### Fermi velocity and mean nearest-neighbour distance of crystals that contain carbon

For 9 crystals that contain carbon, the Fermi velocity and mean nearest-neighbour distance were calculated with PBE in GPAW and are given in the table.

```
crystal  structure  mean Fermi velocity (×10⁵ m/s)  mean nearest-neighbour distance (Å)
WGeC2        P-4m2                             5.5                                 2.04
Mo2C         P-3m1                             6.1                                 2.11
Mo2GeC       P-4m2                             3.7                                 2.13
TaWC2         Imm2                             3.2                                 2.21
NbGeSnC       P3m1                             3.8                                 2.23
HfAlC2        R-3m                             4.5                                 2.24
TaWSiC         R3m                             4.1                                 2.28
TaSnPbC       P3m1                             4.4                                 2.34
BaHfCCl        R3m                             4.9                                 2.55
```

Mean nearest-neighbour distance ranges from 2.04 Å for WGeC2 to 2.55 Å for BaHfCCl. Sorting by mean nearest-neighbour distance gives no recognisable order in Fermi velocity. Mo2C (mean nearest-neighbour distance 2.11 Å) and Mo2GeC (mean nearest-neighbour distance 2.13 Å) are close in mean nearest-neighbour distance but differ clearly in Fermi velocity, 6.1 ×10⁵ m/s against 3.7 ×10⁵ m/s.